## Densities computed for crystals that contain silicon

This table contains calculated values of densities for 8 crystals that contain silicon. The calculations used SevenNet-0+D3(BJ) and were carried out in SevenNet. Mean atomic masses are obtained from the formulas, not from the calculations.

\begin{tabular}{lrrr}
\hline
crystal & structure & mean atomic mass (u) & density (g/cm³) \\
\hline
SiGe6Sn5 & P3m1 & 88.12 & 5.3 \\
Ti5SiN8 & F-43m & 27.11 & 4.4 \\
TiSi3O8 & C2/m & 21.68 & 4.2 \\
Mg2SiO4 & spinel & 20.10 & 3.5 \\
HfSiO4 & P-6m2 & 45.10 & 3.2 \\
K2SiO3 & Cmcm & 25.71 & 3.0 \\
SnSiO4 & P-6m2 & 35.13 & 2.6 \\
SiGeO4 & P-6m2 & 27.45 & 2.4 \\
\hline
\end{tabular}

The largest value of density is found for SiGe6Sn5, the smallest for SiGeO4. The two values are 5.3 g/cm³ and 2.4 g/cm³. The values of density and mean atomic mass in the table are not related in a clear way.